## Computed band gaps for crystals that contain sulfur

Listed here are 9 crystals that contain sulfur together with their band gaps, which were computed with PBE+D3(BJ) using VASP. The crystal structures used here had been relaxed beforehand with r2SCAN. The mean atomic mass is fixed by the formula of each crystal and is therefore not a calculated quantity.

```
crystal    structure  mean atomic mass (u)  band gap (eV)
CuAsS           Pnma                    57          0.000
Be4Se3S5          P1                    36          0.759
CdBiS2Br        C2/m                    93          1.767
Ge4Se7S           C2                    73          1.745
Zn2BeTeS2       Imm2                    55          1.413
Mg4Se3S5          P1                    41          0.384
Ba4Se3S5          P1                    79          1.237
YbS        rock salt                   103          2.039
ZnCd3S4           Cm                    66          1.267
```

Among the entries, YbS has the largest band gap at 2.039 eV, while CuAsS has the smallest, at 0.000 eV. There is a general tendency for the band gap to be larger in crystals whose mean atomic mass is higher. The tendency does not hold for every pair. CuAsS has the higher mean atomic mass (57 u against 36 u for Be4Se3S5), yet its band gap of 0.000 eV is smaller than that of Be4Se3S5, at 0.759 eV.